### Point defects in crystals that contain iridium: change in volume per atom, substitution energy and distance to the site's neighbours

We calculated change in volume per atom, substitution energy and distance to the site's neighbours for 12 point defects in crystals that contain iridium with SevenNet-0, using SevenNet 0.13.0, and put the results in the table below.

| crystal | crystal structure | defect | change in volume (%) | substitution energy (eV) | mean distance to neighbours (Å) |
|---|---|---|---|---|---|
| IrO2 | P4_2/mnm | P-doped, cell of 24 atoms | 2.884 | 3.4 | 2.16 |
| IrRuO4 | Cmmm | N-doped, −1.5% biaxial strain in the (100) plane, cell of 24 atoms | 0.230 | 2.9 | 1.91 |
| PtIrO4 | P-42_1m | Cl-doped, cell of 24 atoms | 3.463 | 1.9 | 2.28 |
| Ti3Ir | Pm-3n | Fe-doped, cell of 32 atoms | -0.815 | 1.9 | 2.75 |
| PtIrSi2 | P2_1/m | Ag-doped, cell of 32 atoms | 1.231 | 1.7 | 2.78 |
| CoIrSi4 | P4/mmm | Au-doped, cell of 24 atoms | 1.926 | 1.7 | 2.60 |
| BaIr2B2 | I4/mmm | C-doped, cell of 25 atoms | -0.400 | 1.4 | 2.08 |
| TiIr3 | Cu3Au type | V-doped, cell of 32 atoms | -0.243 | 1.2 | 2.69 |
| Lu2AgIrBi2 | R3m | Ru-doped, cell of 24 atoms | -0.245 | 0.7 | 2.85 |
| Ir3Mo | P6_3/mmc | Co-doped, cell of 24 atoms | -0.932 | 0.6 | 2.73 |
| Ir5Sn7 | I4mm | Pt-doped, cell of 36 atoms | 0.237 | -0.5 | 2.81 |
| Ir3W | P6_3/mmc | Ta-doped, cell of 24 atoms | 0.581 | -1.1 | 2.79 |

P-doped IrO2 has the highest substitution energy here, 3.4 eV. At the other end is Ta-doped Ir3W, with -1.1 eV. Crystals with a larger distance to the site's neighbours mostly have a lower substitution energy. One exception is Fe-doped Ti3Ir against C-doped BaIr2B2: Fe-doped Ti3Ir has the larger distance to the site's neighbours (2.75 Å versus 2.08 Å), but its substitution energy is higher, 1.9 eV versus 1.4 eV. Of the crystals listed, 3 contain oxygen. Their substitution energy averages 2.7 eV, against 0.8 eV for the remaining ones. Ag-doped PtIrSi2 and Ta-doped Ir3W have nearly the same distance to the site's neighbours, 2.78 Å and 2.79 Å, but their substitution energy differs clearly: 1.7 eV against -1.1 eV.

The defect energies are for neutral defects, with atoms exchanged with the pure elements.